Calculations with LAK in VASP gave the minimum direct gaps of 17 crystals that contain antimony. The table below shows the results. The geometries come from an earlier relaxation with PBE+D3(BJ). The column for mean atomic mass is taken from the formula of each crystal. It is not a calculated result.

\begin{tabular}{lrrr}
\hline
crystal & structure & mean atomic mass (u) & minimum direct gap (eV) \\
\hline
Sb2S3 & Pnma & 68 & 1.5 \\
BiSb3Se6 & R3m & 105 & 0.2 \\
Bi3SbTe6 & R3m & 151 & 0.4 \\
BiSb3Te5S & R3m & 124 & 0.3 \\
AgSbH4O4 & P2/m & 30 & 1.6 \\
SbSeS & C2/m & 78 & 1.4 \\
BiSbTe3 & R3m & 143 & 0.3 \\
BiSbSe3 & R3m & 114 & 0.4 \\
CuSbPCl & P3m1 & 63 & 1.1 \\
Sb2TeSeS & R3m & 96 & 0.8 \\
Sb2Se3 & Pnnm & 96 & 0.6 \\
Sb2TeSe2 & R3m & 106 & 0.4 \\
Sb2Se3 & C2/m & 96 & 0.6 \\
BiSbS3 & Cm & 85 & 1.2 \\
BiSb3S6 & R3m & 77 & 0.7 \\
Bi2Sb2Te3S3 & Cm & 114 & 0.4 \\
Sb4Se5S & Pmn2\_1 & 91 & 1.2 \\
\hline
\end{tabular}

- Most crystals with a larger minimum direct gap show a lower mean atomic mass.
- Bi3SbTe6 goes against this tendency when set beside BiSb3Se6. Its minimum direct gap is larger (0.4 eV against 0.2 eV). Its mean atomic mass is higher (151 u against 105 u).
- The mean minimum direct gap is 0.5 eV for the 8 crystals that contain bismuth. It is 1.0 eV for the rest.